**Crystals of space group R3m: net spin moment per atom and formation energy**

Below you'll find net spin moment per atom and formation energy for 7 crystals of space group R3m. These are calculated values. I used VASP with PBE.

```
crystal,net moment per atom (μB),formation energy (eV/atom)
Mn2Fe2Co2PdPt,2.1,0.05
MnCrCd2Pt2,1.4,0.10
Ti13Cr8Al9,0.5,-0.12
Zr3AlCo8,0.4,-0.33
Cs2IrI3Cl3,0.1,-1.04
Zr5Fe4As4,0.0,-0.52
YZr4Ni5Sn5,0.0,-0.67
```

Crystals with a larger net spin moment per atom mostly have a higher formation energy as well. It's a tendency, not a rule. The trend breaks for Cs2IrI3Cl3 and Zr5Fe4As4. Their net spin moments per atom are 0.1 μB and 0.0 μB, their formation energies −1.04 eV/atom and −0.52 eV/atom. So Cs2IrI3Cl3 has the larger net spin moment per atom but a lower formation energy. Group the crystals by whether they contain zirconium. The 3 that do have a mean net spin moment per atom of 0.1 μB. The others come to 1.0 μB.